The table below lists the effective electron mass, formation energy, minimum direct gap and effective hole mass of 10 crystals that contain tellurium, all calculated with PBEsol in VASP.

```
crystal     structure  electron mass (mₑ)  formation energy (eV/atom)  minimum direct gap (eV)  hole mass (mₑ)
Li3NbTe3S         R3m               1.361                       −0.74                      2.0           0.914
Ta2Te2S9         Fdd2               1.165                       −0.37                      0.9           1.043
LiYTe2           R-3m               0.357                       −1.31                      2.0           0.456
Ba4GeTe4Se        R3m               0.354                       −1.39                      0.7           0.459
Mg2ZnPbTe4         Cm               0.332                       −0.51                      1.5           0.579
Mg4Te3Se        P-43m               0.191                       −0.91                      2.0           0.416
Ca2GaCuTe4      I-42m               0.157                       −0.69                      0.8           0.998
Ga2Te5           I4/m               0.154                       −0.21                      0.7           0.294
Mg2Hg3Te5        Imm2               0.040                       −0.40                      0.3           0.096
Cd5HgTe6           Cm               0.033                       −0.34                      0.4           0.089
```

There is a tendency, rather than a strict rule, for a larger effective hole mass to accompany a larger effective electron mass. One case running against this is Ca2GaCuTe4, whose effective hole mass (0.998 mₑ) exceeds that of LiYTe2 (0.456 mₑ) while its effective electron mass (0.157 mₑ) is smaller than that of LiYTe2 (0.357 mₑ). The largest effective hole mass in the table belongs to Ta2Te2S9, at 1.043 mₑ, and the smallest to Cd5HgTe6, at 0.089 mₑ.